For 10 crystals that contain magnesium, we calculated the band gaps with G0W0@PBE in VASP, and the results are collected below. The crystal structures were relaxed beforehand with PBE. The column for mean atomic mass is derived from the formula alone and is not a calculated result.

```
crystal    structure  mean atomic mass (u)  band gap (eV)
MgTe       rock salt                  76.0          1.220
MgZn3O4        I-42m                  35.6          2.677
Mg2PBr          P3m1                  39.9          2.860
Mg2TaAlO6     P4/mmm                  35.3          3.041
Mg3ZnO4         P3m1                  25.3          3.864
MgSe        wurtzite                  51.6          4.047
Mg3ZnO4        Pm-3m                  25.3          4.222
Mg3ZnO4         Pmmm                  25.3          4.970
MgO            Pm-3n                  20.2          5.103
MgO        rock salt                  20.2          6.850
```

MgO (rock salt) has the largest band gap in the table, at 6.850 eV, while MgTe has the smallest band gap, at 1.220 eV. Broadly speaking, crystals whose band gap is larger mostly have a lower mean atomic mass. Comparing MgSe and MgZn3O4 shows an exception. The band gap is larger for MgSe (4.047 eV) than for MgZn3O4 (2.677 eV). The mean atomic mass, however, is higher for MgSe (51.6 u) than for MgZn3O4 (35.6 u).